### Crystals that contain vanadium: Poisson's ratio, bulk modulus and minimum optical phonon frequency

Below are Poisson's ratio, bulk modulus and minimum optical phonon frequency of 9 crystals that contain vanadium. All values were calculated in the chgnet package with CHGNet 0.3.0.

```
crystal     structure  Poisson's ratio  bulk modulus (GPa)  min. optical phonon at Γ (cm⁻¹)
TiVO4            Pmmm             0.36                 184                          −135.41
Ca2VGaO6       P2_1/c             0.31                 149                          −188.92
HfV3O8           P2/m             0.35                 196                            55.47
Sr2VAlO6        Fm-3m             0.29                 156                            97.63
K2La2V3O10     I4/mmm             0.33                  70                            30.68
Ta3VO8           P2/m             0.39                 141                            53.59
VWO5           Pmn2_1             0.37                 115                            23.41
Ti2NbVO8         Immm             0.36                 187                           −51.18
LaPrV2O6       P4/mmm             0.39                 161                          −127.35
```

Sr2VAlO6 has the highest minimum optical phonon frequency (97.63 cm⁻¹), Ca2VGaO6 the lowest minimum optical phonon frequency (−188.92 cm⁻¹). Minimum optical phonon frequency and Poisson's ratio show no clear relation in this table. Imaginary frequencies are listed as negative numbers. Where one appears, the structure is not stable in this form.